### Substitution energy, maximum atomic spin moment and gap between filled and empty levels of point defects in crystals that contain zinc

The following table contains calculated values of substitution energy, maximum atomic spin moment and gap between filled and empty levels for 10 point defects in crystals that contain zinc. The calculations were carried out in the unnamed plane-wave code with r2SCAN+rVV10.

| crystal | crystal structure | defect | substitution energy (eV) | max. spin moment of an atom (μB) | gap between filled and empty levels (eV) |
|---|---|---|---|---|---|
| ZnS | wurtzite | Zr-doped, cell of 36 atoms | 1.028 | 1.006 | 0.1 |
| ZnAg2I4 | Pmn2_1 | Fe-doped, cell of 28 atoms | 1.185 | 3.492 | 0.9 |
| ZnHgSn2Sb4 | I-4 | Fe-doped, cell of 32 atoms | 1.427 | 3.398 | 0.0 |
| Zn2AlCuTe4 | I-42m | Sn-doped, cell of 40 atoms | 1.706 | 0.131 | 0.2 |
| ZnTe | zinc blende | Hf-doped, cell of 32 atoms | 1.871 | 1.000 | 0.3 |
| ZnGa2S4 | P-42m | As-doped, cell of 28 atoms | 2.172 | 0.400 | 0.9 |
| ZnSe | wurtzite | Sn-doped, cell of 36 atoms | 4.090 | 0.357 | 0.2 |
| ZnO | zinc blende | Ag-doped, cell of 32 atoms | 4.223 | 0.238 | 0.0 |
| ZnAg2SiO4 | Pc | Au-doped, cell of 32 atoms | 4.461 | 0.244 | 0.1 |
| ZnAlNO | Pmc2_1 | As-doped, cell of 32 atoms | 7.568 | 0.304 | 0.3 |

When the crystals are compared in pairs, the one with the larger maximum atomic spin moment usually has the lower substitution energy. The trend does not hold everywhere. Compared with Sn-doped Zn2AlCuTe4, Sn-doped ZnSe has a larger maximum atomic spin moment (0.357 μB against 0.131 μB), but its substitution energy is higher (4.090 eV against 1.706 eV). A further exception is found for As-doped ZnAlNO and Ag-doped ZnO. The larger maximum atomic spin moment is held by As-doped ZnAlNO (0.304 μB against 0.238 μB), yet its substitution energy is higher: 7.568 eV compared with 4.223 eV for Ag-doped ZnO. A mean substitution energy of 5.417 eV is found for the 3 crystals that contain oxygen, and one of 1.926 eV for all the others. Neutral defects are assumed, and the defect energies are calculated for atoms exchanged with the pure elements.